Below are band gap and density of 7 crystals that contain oxygen, calculated with PBE0+SOC using the unnamed code.

```
crystal            band gap (eV)  density (g/cm³)
HfTiZn2O6 (R3)               5.6             6.94
LuAuO2 (P6_3/mmc)            3.9            10.65
ScAuO2 (P6_3/mmc)            3.4             8.24
TiZn2GeO6 (R3)               5.2             5.88
TiZn2PbO6 (R3)               4.2             7.18
TiZn2SnO6 (R3)               5.3             6.11
ZrTiZn2O6 (R3)               5.7             5.57
```

The band gap ranges from 3.4 eV for ScAuO2 to 5.7 eV for ZrTiZn2O6. A larger band gap usually goes with a lower density. HfTiZn2O6 breaks the pattern relative to TiZn2GeO6, with a larger band gap (5.6 eV vs 5.2 eV) but a higher density (6.94 g/cm³ vs 5.88 g/cm³). In the series TiZn2GeO6 5.2 eV, TiZn2SnO6 5.3 eV, TiZn2PbO6 4.2 eV, the band gap neither rises nor falls all the way.